### Calculated band gap, mean nearest-neighbour distance and density, crystals that contain chlorine

For 13 crystals that contain chlorine I ran PBE calculations in Quantum ESPRESSO. The table gives the resulting band gap, mean nearest-neighbour distance and density. I expect the PBE band gaps to be on the small side compared with measurement.

```
crystal             band gap (eV)  mean nearest-neighbour distance (Å)  density (g/cm³)
Pt2NCl (P-4m2)               0.00                                 2.15             11.6
Ba3SrCl4F4 (I4mm)            5.50                                 2.79              4.3
Cs2MnAuCl6 (P-3m1)           0.00                                 2.76              4.0
Cu2GeP2Cl2 (Fmm2)            0.00                                 2.32              3.7
MgCuPCl (P4/mmm)             0.00                                 2.44              3.6
CuCl2 (P2_1/c)               0.00                                 2.29              3.6
Cs4PbCl6 (R-3c)              4.28                                 3.16              3.6
Rb3BrCl2 (P-3m1)             4.45                                 3.47              3.3
KLaBrCl3 (R3m)               3.91                                 2.96              3.1
CsKSnCl6 (F-43m)             2.47                                 2.75              2.9
Cu2SiP2Cl2 (Fmm2)            0.36                                 2.16              2.9
Li6CuCl8 (Fm-3m)             0.00                                 2.52              2.4
KCl (CsCl type)              4.86                                 3.31              2.2
```

Mean band gap: 0.07 eV for the 5 crystals that contain copper, 3.18 eV for the rest. Where the band gap is larger, the mean nearest-neighbour distance is mostly larger as well. Cu2SiP2Cl2 and Cs2MnAuCl6 go against this. Cu2SiP2Cl2 has the larger band gap (0.36 eV against 0.00 eV), yet its mean nearest-neighbour distance is smaller: 2.16 Å against 2.76 Å.